For 6 films with (101) faces that contain germanium, the work function, density of states near the Fermi level and surface energy were calculated in VASP with r2SCAN, and the table collects the results.

| crystal | crystal structure | film | work function (eV) | DOS within 0.2 eV of the Fermi level (states/eV per atom) | surface energy (J/m²) |
|---|---|---|---|---|---|
| Hf2Ge(101) | I4/mcm | 6.1 Å | 3.412 | 0.8 | 2.16 |
| Zr2TaGe2(101) | P4/mbm | 9.9 Å | 3.783 | 0.6 | 2.29 |
| Ti2MoGe2(101) | P4/mbm | 12.3 Å | 3.998 | 0.6 | 2.19 |
| Th3Ge2(101) | P4/mbm | 7.3 Å | 3.233 | 0.8 | 1.52 |
| WGe2(101) | I4/mmm | 15.3 Å | 4.934 | 0.4 | 1.51 |
| VMo4Si2Ge(101) | I4/mcm | 10.8 Å | 4.347 | 0.7 | 2.22 |

For surface energy, the extremes were Zr2TaGe2(101) at 2.29 J/m² and WGe2(101) at 1.51 J/m². No clear relation between work function and surface energy showed up in this table.